Computed values of lattice parameter c and effective electron mass: crystals of space group C2/m that contain oxygen

Calculations with vdW-DF-C09 in SIESTA gave the lattice parameter c and effective electron mass shown here for 9 crystals of space group C2/m that contain oxygen.

| crystal | c (Å) | electron mass (mₑ) |
|---|---|---|
| MgCdH4O4 | 5.8578 | 0.35 |
| Sr2HfTiO6 | 5.6733 | 0.70 |
| SiGePb2O8 | 4.7817 | 0.54 |
| Zr2SiGeO8 | 4.6437 | 0.40 |
| Hf2SiGeO8 | 4.6159 | 0.38 |
| SiGeSn2O8 | 4.6075 | 0.20 |
| ZrSi3O8 | 4.3690 | 1.19 |
| Si3GeO8 | 4.2674 | 0.45 |
| Si3CO8 | 4.1685 | 0.64 |

Of all entries, ZrSi3O8 has the largest effective electron mass, 1.19 mₑ, and SiGeSn2O8 the smallest effective electron mass, 0.20 mₑ. No clear relation between lattice parameter c and effective electron mass is seen in this table. For the 5 entries that contain germanium, the mean effective electron mass is 0.39 mₑ, compared with 0.72 mₑ for all other entries.